Calculated defect formation energy and gap between filled and empty levels of point defects in crystals that contain selenium

Below are 10 point defects in crystals that contain selenium with their defect formation energy and gap between filled and empty levels, each calculated in GPAW using PBE+D3(BJ).

| crystal | crystal structure | defect | defect formation energy (eV) | gap between filled and empty levels (eV) |
|---|---|---|---|---|
| HfSeS | P3m1 | Se-on-S antisite, +1.5% biaxial strain in the (0001) plane, cell of 27 atoms | 0.545 | 0.6 |
| Sb2TeSe2 | R-3m | Te-on-Se antisite, cell of 35 atoms | 0.220 | 0.1 |
| BiSe | P-3m1 | Bi vacancy (site 3 of 3), cell of 35 atoms | 2.293 | 0.0 |
| WMoSe2S2 | P3m1 | Mo vacancy (next to 6 Se), cell of 35 atoms | 5.303 | 0.0 |
| WSe2 | P6_3/mmc | F interstitial, cell of 25 atoms | 0.111 | 0.0 |
| MoSe2 | P6_3/mmc | Li interstitial, cell of 25 atoms | −0.365 | 0.0 |
| ZrSe2 | CdI2 type | Cu interstitial, cell of 28 atoms | 0.135 | 0.0 |
| W4Se7S | P3m1 | Se-on-W antisite (site 1 of 4), cell of 36 atoms | 4.929 | 0.0 |
| Mo2TeSe3 | P3m1 | H interstitial, cell of 25 atoms | 1.005 | 0.0 |
| Mo4Se3S5 | P3m1 | S vacancy (site 4 of 5), cell of 35 atoms | 3.372 | 0.1 |

Of all entries, the Mo vacancy in WMoSe2S2 has the highest defect formation energy, 5.303 eV, and the Li interstitial in MoSe2 the lowest, −0.365 eV. In this set, defect formation energies do not follow gaps between filled and empty levels in any clear way. The 4 crystals that contain sulfur have a mean defect formation energy of 3.537 eV, the rest 0.567 eV. All defects here carry no charge, and their energies assume exchange of atoms with the pure elements.